Minimum optical phonon frequency and volume per atom computed for a set of crystals that contain titanium

We calculated the minimum optical phonon frequency and volume per atom of 10 crystals that contain titanium with MACE-MPA-0. The runs were done in MACE. The table below collects the results.

```
crystal,min. optical phonon at Γ (cm⁻¹),volume per atom (Å³)
La2TiPbO6 (P4/mmm),-246.46,14.7
BaEuHfTiO6 (F-43m),-116.03,13.6
ZrHfTi2Se8 (Pmm2),-40.72,21.9
TiTa3Nb4C4 (P3m1),36.83,13.9
CeTi2Ga2Sb (P4mm),53.42,21.4
Zr2TiNbSi4 (Pmm2),60.06,16.7
Sr2HfTiO6 (Amm2),69.57,13.4
TiInN2 (C2/m),88.69,11.4
HfTi2CrN4 (Pmmm),113.69,9.8
TiSiO4 (I4_1md),152.85,9.3
```

- The minimum optical phonon frequency spans from -246.46 cm⁻¹ for La2TiPbO6 to 152.85 cm⁻¹ for TiSiO4.
- A higher minimum optical phonon frequency usually goes with a smaller volume per atom in this set.
- CeTi2Ga2Sb and BaEuHfTiO6 form an exception. CeTi2Ga2Sb leads in minimum optical phonon frequency, with 53.42 cm⁻¹ against -116.03 cm⁻¹. Its volume per atom is larger nonetheless, with 21.4 Å³ against 13.6 Å³.

A negative phonon frequency in this table corresponds to an imaginary mode. This result implies that the crystal is not stable in the given structure.